Using VASP at the r2SCAN level, we calculated the mean nearest-neighbour distance and formation energy of 11 crystals that contain tin. The table summarizes the results. Mean atomic masses follow from the composition and are not outputs of the calculations.

```
crystal              mean atomic mass (u)  mean nearest-neighbour distance (Å)  formation energy (eV/atom)
CoAg2Sn (Heusler)                      98                                2.803                      0.4396
Si7Sn3 (I-4m2)                         55                                2.469                      0.1423
CuAg2Sn (Pmm2)                         99                                2.839                      0.0841
Si4SnC5 (I-4m2)                        29                                1.924                     −0.0688
Cu2HgSnTe4 (Aem2)                     120                                2.637                     −0.1820
YV6Sn6 (P6/mmm)                        85                                2.798                     −0.2588
In2Pd9Sn (P-3m1)                      109                                2.824                     −0.4794
MgSn2S3 (Immm)                         60                                2.711                     −0.7638
SnNF (half-Heusler)                    51                                2.252                     −0.8745
GeSnO4 (P312)                          43                                1.782                     −1.5751
ZrHfSnPb3O9 (Pm)                       77                                2.104                     −2.4150
```

Crystals with a higher mean atomic mass tend to have a larger mean nearest-neighbour distance as well. Cu2HgSnTe4 departs from this trend: its mean atomic mass of 120 u exceeds the 98 u of CoAg2Sn, yet its mean nearest-neighbour distance of 2.637 Å is smaller than the 2.803 Å of CoAg2Sn. At the extremes of mean nearest-neighbour distance lie CuAg2Sn, with 2.839 Å, and GeSnO4, with 1.782 Å.